## A survey of crystals of space group Cm: computed formation energy, Young's modulus and transverse speed of sound

The following table reports calculated values of the formation energy, Young's modulus and transverse speed of sound for 10 crystals of space group Cm, obtained at the SevenNet-l3i5 level in SevenNet 0.13.0.

```
crystal      formation energy (eV/atom)  Young's modulus (GPa)  transverse speed of sound (km/s)
GaInBiP                          -0.093                   48.8                              1.76
HfSi5Ge6                          0.108                   66.5                              2.26
MgZn4CdO6                        -1.551                   95.2                              2.59
Mg2Zn3CdO6                       -1.748                   98.8                              2.75
MgZn5O6                          -1.641                  109.3                              2.84
Mg2Ti3SnO10                      -2.701                  164.7                              3.94
CoNiCu2                           0.053                  186.3                              2.77
Hf7TiC5                          -0.806                  214.9                              2.70
W3MoSi7Ge                        -0.340                  247.7                              3.23
NbW4MoC6                         -0.188                  437.9                              3.63
```

The transverse speed of sound spans the range from 1.76 km/s for GaInBiP to 3.94 km/s for Mg2Ti3SnO10. In most of these crystals a higher Young's modulus is matched by a higher transverse speed of sound, although this holds as a tendency rather than a rule. One pair that goes against it is Hf7TiC5 and MgZn5O6. Although Hf7TiC5 has the higher Young's modulus, 214.9 GPa compared with 109.3 GPa, its transverse speed of sound of 2.70 km/s is lower than the 2.84 km/s of MgZn5O6.